Overview of the mean nearest-neighbour distance and band gap of single layers

This table gives the mean nearest-neighbour distance and band gap of 16 single layers. All values were calculated with r2SCAN using the unnamed code.

```
crystal,mean nearest-neighbour distance (Å),band gap (eV)
Ga3Tl3Te3Se2S,2.61,0.0
VWSe2S2,2.41,0.0
Ta2PdTe5,2.73,0.0
Nb3TeSe2S3,2.54,0.0
Ta2PdS5,2.44,0.2
Sb6Te4Se4S,2.90,0.9
ZrHfSe6,2.54,0.9
As6Te4Se4S,2.55,1.1
Bi6Te4Se4S,2.98,1.2
Mo4Te5Se3,2.61,1.2
Co2Br3Cl3,2.31,1.7
In4Te2SeS,2.66,1.7
PbSnS2,2.59,1.8
ZrPI,2.72,2.0
PtS2,2.39,2.1
Ga3InS4,2.36,2.6
```

In this set, the mean nearest-neighbour distance is largest for Bi6Te4Se4S and smallest for Co2Br3Cl3. Within this set, the mean nearest-neighbour distance and the band gap vary without any evident connection. The mean nearest-neighbour distance of Nb3TeSe2S3 (2.54 Å) is close to that of As6Te4Se4S (2.55 Å), whereas the band gap is 0.0 eV for Nb3TeSe2S3 and 1.1 eV for As6Te4Se4S.